Calculated values of density of states near the Fermi level, mean nearest-neighbour distance and Fermi velocity for 9 crystals of two elements follow. Method: PBE. Program: VASP 6.6.1.

```
crystal     structure  DOS within 0.2 eV of the Fermi level (states/eV per atom)  mean nearest-neighbour distance (Å)  mean Fermi velocity (×10⁵ m/s)
Al2Cu    antifluorite                                                       0.29                               2.5054                            11.4
Mg2Pt    antifluorite                                                       0.30                               2.7187                             9.6
Al2Sn            Immm                                                       0.45                               2.9151                            13.9
InP         rock salt                                                       0.56                               2.7687                             7.0
TiAl         I4_1/amd                                                       0.56                               2.7271                             3.0
CdSb      zinc blende                                                       0.86                               2.8322                             5.8
MgZr3      Cu3Au type                                                       1.11                               3.1650                             2.2
Pt2Ru            Immm                                                       1.61                               2.7278                             3.4
NdSe        rock salt                                                       2.14                               3.0165                             1.1
```

In most cases, the mean nearest-neighbour distance is larger where the density of states near the Fermi level is higher. Pt2Ru has a higher density of states near the Fermi level than Al2Sn (1.61 states/eV per atom against 0.45 states/eV per atom). Its mean nearest-neighbour distance is nevertheless smaller: 2.7278 Å against 2.9151 Å. The largest mean nearest-neighbour distance belongs to MgZr3, at 3.1650 Å. The smallest mean nearest-neighbour distance belongs to Al2Cu, at 2.5054 Å.